Volume per atom and net spin moment per atom for a set of crystals of space group P6_3/mmc that contain silicon

For this report I calculated the volume per atom and net spin moment per atom of 11 crystals of space group P6_3/mmc that contain silicon, using PBE+U in VASP 6.6.1, and the results are gathered in the table below. The mean atomic mass in the table is not a calculated result, as it follows directly from the chemical formula.

```
crystal      volume per atom (Å³)  mean atomic mass (u)  net moment per atom (μB)
CaEu2Al3Si3                 23.33                  56.6                      1.59
Ca2EuAl3Si3                 22.81                  44.1                      0.80
EuZn3Si3                    21.05                  61.8                      1.03
Gd2OsSi3                    19.68                  98.2                      0.00
Gd3Al3SiB2                  18.58                  66.9                      0.00
EuVSi3                      17.83                  57.4                      0.00
EuRh2Si                     17.75                  96.5                      1.75
Gd3Ir6Si2Ge                 17.46                 146.2                      1.77
GdLu2Fe7Si2                 14.87                  79.5                      0.35
K3NiSi2O7                   14.72                  26.5                      0.23
K3FeSi2O7                   14.18                  26.3                      0.39
```

EuRh2Si and Gd3Ir6Si2Ge have almost the same net spin moment per atom (1.75 μB and 1.77 μB), but their mean atomic mass differs clearly, at 96.5 u and 146.2 u. For these crystals, the net spin moment per atom and the mean atomic mass seem to vary independently of each other.